Below are 9 films with (11-20) faces. Their work function and density of states near the Fermi level come from r2SCAN calculations run in VASP. All structures used here come from an earlier relaxation with PBEsol.

| crystal | crystal structure | film | work function (eV) | DOS within 0.2 eV of the Fermi level (states/eV per atom) |
|---|---|---|---|---|
| Ba2N(11-20) | R-3m | 9.8 Å | 2.1 | 0.40 |
| TiAlN2(11-20) | P3m1 | 4.7 Å | 3.0 | 0.41 |
| TiMoN(11-20) | P3m1 | 4.5 Å | 3.3 | 0.52 |
| TiNb3CN3(11-20) | R3m | 6.2 Å | 3.5 | 0.51 |
| TaSi3C4(11-20) | P3m1 | 7.8 Å | 4.2 | 0.15 |
| MoN(11-20) | WC type | 8.5 Å | 4.3 | 0.55 |
| In3NiPd(11-20) | P3m1 | 4.4 Å | 4.4 | 0.49 |
| TaN(11-20) | WC type | 8.8 Å | 4.6 | 0.48 |
| B3PN2(11-20) | P3m1 | 4.1 Å | 5.3 | 0.13 |

In this table the density of states near the Fermi level and the work function show no clear relation. No crystal here has a work function above that of B3PN2(11-20), which is 5.3 eV, and none has one below that of Ba2N(11-20), which is 2.1 eV. The 3 crystals that contain titanium have a mean work function of 3.3 eV, the others one of 4.2 eV.